The following table lists 14 crystals of space group P2_1/m that contain silicon together with their lattice parameter b and volume per atom, values that were obtained from PET-MAD-S 1.6 calculations carried out in UPET 0.3.1. Unlike the other columns, the mean atomic mass is not calculated but simply follows from the formula of each crystal.

```
crystal,b (Å),volume per atom (Å³),mean atomic mass (u)
Ge2SiN4,3.01,11.6,33
Si5Ge,3.88,20.6,36
ZrTiSi4,3.61,15.4,42
ZrVSi2,3.66,15.3,50
HfTi3Si4,3.62,15.4,54
Ni2SiGe,3.35,12.6,55
NiPdSi2,3.38,13.4,55
ZrTiSiGe,3.72,16.8,60
Si2GeSn,4.09,24.3,62
HfVSi2,3.64,15.0,71
HfTaSi4,3.60,15.3,79
ZrTaSi2,3.71,16.2,82
HfTaSi2,3.71,15.9,104
Pt2SiGe,3.62,15.8,123
```

Within this set, Si2GeSn has the largest lattice parameter b, at 4.09 Å, whereas Ge2SiN4 has the smallest lattice parameter b, at 3.01 Å. Looking across the table, the volume per atom is mostly larger where the lattice parameter b is larger, even if this does not hold for every pair of crystals.

HfVSi2 runs against this tendency: its lattice parameter b of 3.64 Å is larger than that of ZrTiSi4 (3.61 Å), yet its volume per atom, 15.0 Å³, is smaller than the 15.4 Å³ found for ZrTiSi4. Another case runs against the trend. Although the lattice parameter b of ZrVSi2 is larger than that of Pt2SiGe (3.66 Å versus 3.62 Å), the volume per atom of ZrVSi2 is smaller, at 15.3 Å³ compared with 15.8 Å³.